## Electron affinity, surface energy and ionisation energy of films with (110) faces, a worked exercise

The table below lists the electron affinity, surface energy and ionisation energy of 15 films with (110) faces, all calculated with PBEsol in GPAW.

| crystal | crystal structure | film | electron affinity (eV) | surface energy (J/m²) | ionisation energy (eV) |
|---|---|---|---|---|---|
| GeO2(110) | rutile | 15.7 Å | 6.40 | 1.11 | 7.818 |
| TaBiO4(110) | I4_1/amd | 7.9 Å | 4.38 | 0.64 | 7.357 |
| AlAgS2(110) | I-42d | 8.0 Å | 4.00 | 0.52 | 6.045 |
| CdS(110) | zinc blende | 4.2 Å | 3.76 | 0.45 | 6.005 |
| ZnSe(110) | zinc blende | 17.9 Å | 4.08 | 0.42 | 5.649 |
| InAgSe2(110) | I-42d | 8.6 Å | 4.55 | 0.33 | 5.614 |
| CsCl(110) | CsCl type | 8.6 Å | 1.04 | 0.17 | 5.418 |
| In3As2P(110) | C222_1 | 5.7 Å | 3.56 | 0.65 | 4.763 |
| CuI(110) | zinc blende | 10.5 Å | 3.11 | 0.16 | 4.669 |
| CuBr(110) | zinc blende | 4.0 Å | 3.23 | 0.13 | 4.664 |
| AlN(110) | rock salt | 21.5 Å | 3.34 | 3.40 | 4.580 |
| LiH(110) | rock salt | 5.6 Å | 1.23 | 0.78 | 4.371 |
| PbSnS2(110) | P4/mmm | 5.8 Å | 3.03 | 0.13 | 4.312 |
| TiC(110) | zinc blende | 14.9 Å | 3.41 | 2.06 | 3.556 |
| K4NiPtH4(110) | P4/mmm | 11.4 Å | 2.10 | 0.23 | 2.364 |

Of all the crystals listed, GeO2(110) has the highest ionisation energy (7.818 eV) and K4NiPtH4(110) the lowest (2.364 eV). The ionisation energy and the electron affinity broadly rise together: the crystals with a higher ionisation energy are, for the most part, those with a larger electron affinity. This does not hold for every pair. Although the ionisation energy of CsCl(110) (5.418 eV) is higher than that of TiC(110) (3.556 eV), the electron affinity of CsCl(110) is smaller: 1.04 eV against 3.41 eV.